# Comparing crystals of space group R-3m that contain nitrogen by lattice parameter a and density of states near the Fermi level

Here the calculated lattice parameter a and density of states near the Fermi level are shown for 11 crystals of space group R-3m that contain nitrogen. The values come from LDA calculations carried out in SIESTA.

```
crystal     a (Å)  DOS within 0.2 eV of the Fermi level (states/eV per atom)
Ca2N       3.5025                                                        0.3
Zr2SeN     3.4319                                                        0.4
Cd2NF      3.4170                                                        0.2
GaSbN2     3.2234                                                        0.2
Zr4HfN5    3.1965                                                        0.3
Hf4TaC2N3  3.1694                                                        0.3
RuMoN2     3.1628                                                        0.7
Hf3Nb2N5   3.1256                                                        0.3
Ta2N       2.9725                                                        0.6
TiMo3N4    2.9076                                                        0.5
Ru2N       2.7088                                                        1.0
```

The lattice parameter a mostly runs against the density of states near the Fermi level, so that a higher density of states near the Fermi level tends to come with a smaller lattice parameter a. GaSbN2 and Ca2N are one counterexample. The density of states near the Fermi level of Ca2N (0.3 states/eV per atom) is higher than that of GaSbN2 (0.2 states/eV per atom), but the lattice parameter a of Ca2N (3.5025 Å) is larger than that of GaSbN2 (3.2234 Å).